### Maximum zone-centre phonon frequency without LO shift, bulk modulus and density of crystals of space group F-43m

PBEsol calculations in CP2K supplied the maximum zone-centre phonon frequency without LO shift, bulk modulus and density of the 10 crystals of space group F-43m in the following table.

| crystal | max. phonon at Γ, no LO shift (cm⁻¹) | bulk modulus (GPa) | density (g/cm³) |
|---|---|---|---|
| LiCdAuSn | 246.6 | 69.7 | 9.376 |
| Li2HgSn | 282.2 | 40.7 | 6.973 |
| LiCdPdSn | 297.7 | 80.4 | 8.064 |
| Li2TlCd | 299.0 | 38.6 | 7.130 |
| Li2InCd | 317.3 | 42.0 | 5.384 |
| Li2CdPt | 376.1 | 75.9 | 8.540 |
| Ge7Sn8C | 395.2 | 49.4 | 5.408 |
| KBaNbPbO6 | 771.4 | 133.3 | 6.495 |
| SnSiO4 | 1047.9 | 97.7 | 2.565 |
| TiSiO4 | 1062.8 | 114.3 | 1.870 |

No crystal in the table exceeds LiCdAuSn in density (9.376 g/cm³), and none falls below TiSiO4 (1.870 g/cm³). Sorting the table by density shows the maximum zone-centre phonon frequency without LO shift decreasing for the most part. The tendency fails for Li2CdPt relative to Li2HgSn: the density is higher for Li2CdPt (8.540 g/cm³, as against 6.973 g/cm³), whereas the maximum zone-centre phonon frequency without LO shift is higher (376.1 cm⁻¹, as against 282.2 cm⁻¹).